### The formation energy and volume per atom of crystals that contain zinc

The table lists the formation energy and volume per atom of 15 crystals that contain zinc, calculated with PBE+D3 in SIESTA.

```
crystal        structure  formation energy (eV/atom)  volume per atom (Å³)
K4ZnAsP              R3m                     -0.4704                35.070
Zn3Cd5Te8             Cm                     -0.3227                32.709
HgZnTe2             P3m1                     -0.2137                32.258
ZnCdTe2             P3m1                     -0.3081                32.057
MgZnTe2             P3m1                     -0.5559                31.508
ZnCd5Se4S2          P3m1                     -0.6470                26.112
ZnCdSe2             P3m1                     -0.5755                25.396
MgZn3CdSe5           R3m                     -0.7422                24.973
ZnGeAsP       I2_12_12_1                     -0.1603                21.856
Zn2HgS3           P6_3mc                     -0.7840                21.111
Zn5CdSeS5           P3m1                     -0.8692                20.809
ZnS             wurtzite                     -0.8824                19.881
Mg2Zn4CdSnO8          P1                     -1.6714                13.450
ZnSnO3               R-3                     -1.5744                11.872
Zn4Si2GeSnN8          P1                     -0.5830                11.602
```

The volume per atom mostly follows the formation energy: crystals with a higher formation energy generally show a larger volume per atom. The trend does not hold for ZnGeAsP and K4ZnAsP. Although ZnGeAsP has the higher formation energy, -0.1603 eV/atom compared with -0.4704 eV/atom, its volume per atom of 21.856 Å³ is smaller than that of K4ZnAsP, 35.070 Å³. Zn4Si2GeSnN8 and Zn5CdSeS5 also go against the tendency. The formation energy of Zn4Si2GeSnN8 is higher, -0.5830 eV/atom compared with -0.8692 eV/atom, but its volume per atom is smaller, with 11.602 Å³ against 20.809 Å³ for Zn5CdSeS5. Among the crystals, 3 contain tin. Their mean formation energy is -1.2763 eV/atom, while the other crystals have a mean of -0.5443 eV/atom. Compare ZnCdSe2 and Zn4Si2GeSnN8. With a formation energy of -0.5755 eV/atom and -0.5830 eV/atom, they are almost alike in this respect, yet the volume per atom is 25.396 Å³ for ZnCdSe2 and 11.602 Å³ for Zn4Si2GeSnN8.